## Table of volume per atom and minimum direct gap for a set of crystals that contain gallium

The following table gives calculated values for 9 crystals that contain gallium. The volume per atom and minimum direct gap were computed with r2SCAN+D4, and all runs were performed with the unnamed plane-wave code.

| crystal | structure | volume per atom (Å³) | minimum direct gap (eV) |
|---|---|---|---|
| AlGa4InN6 | R3 | 11.7 | 2.2 |
| InGaZnO4 | Imma | 11.4 | 2.3 |
| GaAlP2 | I-42d | 20.2 | 1.9 |
| GaIn3As4 | Pmm2 | 26.7 | 0.2 |
| Ga2AsP | P3m1 | 21.2 | 1.2 |
| NaGaO2 | P3m1 | 13.0 | 0.6 |
| Al2Ga2SiO8 | C2/m | 10.0 | 4.5 |
| AlGaO3 | R-3 | 9.0 | 5.2 |
| GaBAs2 | R3m | 17.9 | 0.6 |

Of the crystals in the table, GaIn3As4 has the largest volume per atom, at 26.7 Å³, and AlGaO3 the smallest, at 9.0 Å³. On the whole, minimum direct gap and volume per atom move in opposite directions across the table, although individual crystals depart from this. This does not hold for GaAlP2 and NaGaO2. The minimum direct gap is 1.9 eV for GaAlP2 and 0.6 eV for NaGaO2, while the volume per atom is 20.2 Å³ and 13.0 Å³, so the volume per atom of GaAlP2 is larger. Taking separately the 3 crystals that contain arsenic, one obtains a mean volume per atom of 21.9 Å³. The other crystals give a mean of 12.6 Å³.